Table of formation energy, mean nearest-neighbour distance and density: crystals of space group Pnnm

This table holds the formation energy, mean nearest-neighbour distance and density of 13 crystals of space group Pnnm, calculated with PBE in GPAW 26.7.0. I did not calculate the mean atomic mass. It is fixed by the formula of each crystal.

| crystal | formation energy (eV/atom) | mean nearest-neighbour distance (Å) | mean atomic mass (u) | density (g/cm³) |
|---|---|---|---|---|
| InTe | -0.279 | 2.884 | 121.21 | 6.1 |
| RuSb2 | -0.233 | 2.646 | 114.86 | 8.8 |
| PtGe2 | -0.341 | 2.533 | 113.45 | 10.3 |
| FeTe2 | -0.193 | 2.554 | 103.68 | 8.1 |
| NiSb2 | -0.204 | 2.553 | 100.74 | 7.8 |
| RuAs2 | -0.378 | 2.464 | 83.64 | 8.1 |
| CuSe2 | -0.092 | 2.439 | 73.83 | 6.1 |
| CoAs2 | -0.298 | 2.355 | 69.59 | 7.3 |
| NiAs2 | -0.257 | 2.364 | 69.51 | 6.9 |
| Al2Sn | 0.313 | 2.708 | 57.56 | 4.0 |
| NiP2 | -0.410 | 2.224 | 40.21 | 4.8 |
| FeS2 | -0.527 | 2.234 | 39.99 | 4.9 |
| FeB4 | -0.160 | 1.766 | 19.82 | 4.6 |

As a rule in this table, a higher mean atomic mass goes together with a larger mean nearest-neighbour distance. An exception is PtGe2: its mean atomic mass is higher than that of Al2Sn (113.45 u against 57.56 u), yet its mean nearest-neighbour distance is smaller (2.533 Å against 2.708 Å). The mean nearest-neighbour distance ranges from 1.766 Å for FeB4 to 2.884 Å for InTe.